Computed values of longitudinal speed of sound and lattice parameter c for crystals of space group P-6m2 that contain hydrogen

The following values of longitudinal speed of sound and lattice parameter c were computed for 6 crystals of space group P-6m2 that contain hydrogen. All calculations were performed with PBEsol in VASP 6.6.1.

\begin{tabular}{lrr}
\hline
crystal & longitudinal speed of sound (km/s) & c (Å) \\
\hline
BaScGeH & 4.271 & 4.5898 \\
CaScSiH & 6.087 & 4.2298 \\
CaScGeH & 5.176 & 4.2466 \\
VSnH & 5.465 & 4.0696 \\
SrScGeH & 4.753 & 4.4389 \\
CdAgHCO3 & 4.179 & 3.6563 \\
\hline
\end{tabular}

If the crystals are sorted by longitudinal speed of sound, the values of lattice parameter c show no recognisable trend. At one end of the range lies CaScSiH, whose longitudinal speed of sound of 6.087 km/s is the highest in the table. At the other end lies CdAgHCO3, with 4.179 km/s.